Calculated band gaps are tabulated for 10 crystals of space group Immm that contain nitrogen. Calculations were done with WC in FLEUR MaX-R8.1. Structures were relaxed beforehand with r2SCAN, not with the method used here. The mean atomic mass column is fixed by composition and is not a result of the calculations.

<table>
<tr><th>crystal</th><th>mean atomic mass (u)</th><th>band gap (eV)</th></tr>
<tr><td>Hf3BN2</td><td>95.7</td><td>0.00</td></tr>
<tr><td>AlIn2N3</td><td>49.8</td><td>0.90</td></tr>
<tr><td>Sc2AlN3</td><td>26.5</td><td>0.41</td></tr>
<tr><td>Y2Ga3N5</td><td>45.7</td><td>0.25</td></tr>
<tr><td>Y3In2N5</td><td>56.6</td><td>0.81</td></tr>
<tr><td>Hf3GaN2</td><td>105.5</td><td>0.00</td></tr>
<tr><td>Hf3AlN2</td><td>98.4</td><td>0.00</td></tr>
<tr><td>ZrNb2CN2</td><td>52.8</td><td>0.00</td></tr>
<tr><td>Y2Al3N5</td><td>32.9</td><td>1.03</td></tr>
<tr><td>Hf3Ti3Cr2N8</td><td>55.9</td><td>0.00</td></tr>
</table>

- A mean band gap of 0.00 eV is found for the 4 crystals that contain hafnium, against 0.57 eV for the rest.
- A tendency is seen: as the band gap rises, the mean atomic mass mostly falls.
- The trend is not followed by AlIn2N3 and Sc2AlN3. The band gap of AlIn2N3 is larger (0.90 eV, against 0.41 eV for Sc2AlN3), while the mean atomic mass of AlIn2N3, at 49.8 u, is higher than the 26.5 u of Sc2AlN3.